We begin with a table of 12 crystals that contain chromium, giving the volume per atom, formation energy and density of states near the Fermi level of each as calculated with PBEsol in the program Quantum ESPRESSO.

<table>
<tr><th>crystal</th><th>volume per atom (Å³)</th><th>formation energy (eV/atom)</th><th>DOS within 0.2 eV of the Fermi level (states/eV per atom)</th></tr>
<tr><td>Sr2CrO4 (I4/mmm)</td><td>12.613</td><td>-2.64</td><td>0.385</td></tr>
<tr><td>TiCrO4 (Cmmm)</td><td>9.878</td><td>-2.52</td><td>0.303</td></tr>
<tr><td>CrAs2O6 (P-31m)</td><td>9.975</td><td>-1.27</td><td>0.363</td></tr>
<tr><td>TaNbCrN3 (Imm2)</td><td>9.904</td><td>-0.97</td><td>0.565</td></tr>
<tr><td>NbCrS4 (Cmmm)</td><td>18.306</td><td>-0.76</td><td>0.504</td></tr>
<tr><td>Cr3AlB4 (Pmmm)</td><td>8.512</td><td>-0.49</td><td>0.479</td></tr>
<tr><td>Mn2CrSi (Heusler)</td><td>10.590</td><td>-0.40</td><td>0.851</td></tr>
<tr><td>CrAl2FeGe2 (P-4m2)</td><td>14.499</td><td>-0.18</td><td>0.441</td></tr>
<tr><td>Cr3TlB4 (Pmmm)</td><td>9.684</td><td>-0.18</td><td>0.638</td></tr>
<tr><td>Cr2AlCuTe6 (R3)</td><td>23.623</td><td>-0.13</td><td>0.508</td></tr>
<tr><td>TaCr4C5 (R-3m)</td><td>8.749</td><td>-0.02</td><td>0.811</td></tr>
<tr><td>CrCoCu (Imm2)</td><td>10.691</td><td>0.18</td><td>0.941</td></tr>
</table>

Crystals with a higher formation energy tend, on the whole, to have a higher density of states near the Fermi level as well. Compare CrAl2FeGe2 with TaNbCrN3: CrAl2FeGe2 has the higher formation energy, -0.18 eV/atom as against -0.97 eV/atom, and yet its density of states near the Fermi level (0.441 states/eV per atom) is lower than that of TaNbCrN3 (0.565 states/eV per atom). Likewise, Cr2AlCuTe6 has a higher formation energy than Mn2CrSi (-0.13 eV/atom and -0.40 eV/atom respectively), while its density of states near the Fermi level is lower (0.508 states/eV per atom and 0.851 states/eV per atom).

Calculations of this kind do not show whether all of these crystals can be made, and some of them exist only on paper.